Using VASP 6.6.1 with r2SCAN, we computed distance to the site's neighbours and change in volume per atom for 10 point defects in crystals that contain silver. The values follow.

| crystal | crystal structure | defect | mean distance to neighbours (Å) | change in volume (%) |
|---|---|---|---|---|
| NiAg2Sn | P4/nmm | 12.5% Cd | 2.92 | 1.527 |
| AlAgO2 | P6_3/mmc | Pb-doped, cell of 32 atoms | 2.15 | 6.747 |
| Ag | P6_3/mmc | 6.25% Pt | 2.89 | −0.972 |
| CdAg2SnSeS3 | Cm | 16.7% Cl | 2.80 | 2.829 |
| In3AgP2Te2 | P-4m2 | Ge-doped, cell of 32 atoms | 2.60 | 0.463 |
| Al5Ag | C2/m | Zn-doped, cell of 36 atoms | 2.83 | −0.489 |
| AgInTe2 | R-3m | Mg-doped, cell of 28 atoms | 2.99 | −0.715 |
| InAgO2 | R-3m | 25% Mg | 2.12 | −4.633 |
| In2Ag9Au | P4/mmm | Al-doped, cell of 24 atoms | 2.89 | −1.582 |
| Cs2AgAuCl6 | I4/mmm | Se-doped, cell of 30 atoms | 2.45 | 0.917 |

Values of change in volume per atom run from −4.633 % (InAgO2 with 25% Mg) up to 6.747 % (Pb-doped AlAgO2). In this set, the distance to the site's neighbours does not follow the change in volume per atom in any clear way. The 4 crystals that contain indium have a mean change in volume per atom of −1.617 %, the others one of 1.760 %.